We calculated the band gaps of 8 crystals that contain silicon with HSE06, using VASP 6.6.1, and collected the results in the table below. All calculations used structures previously relaxed with PBE. Values of the mean atomic mass were taken from the formula of each crystal rather than from the calculations.

```
crystal	structure	mean atomic mass (u)	band gap (eV)
Si2Sn	Imm2	58.3	0.848
Si2Ge2SnC	P3m1	55.4	0.000
Hf3Si3N8	R3	52.3	3.906
SiGe	Pmna	50.4	1.050
SiGe	Ama2	50.4	1.013
MgIn2SiO6	P-6m2	37.8	1.487
ZnCdSiGeO6	R3	37.4	3.930
Si2Ge3SnN8	Pm	36.1	3.455
```

The largest band gap in the table was found for ZnCdSiGeO6, at 3.930 eV, and the smallest for Si2Ge2SnC, at 0.000 eV. The data showed a general tendency for the band gap to be smaller where the mean atomic mass was higher. The comparison of Hf3Si3N8 with MgIn2SiO6 ran counter to this: a mean atomic mass of 52.3 u against 37.8 u came with a band gap of 3.906 eV against 1.487 eV, so the band gap of Hf3Si3N8 was larger.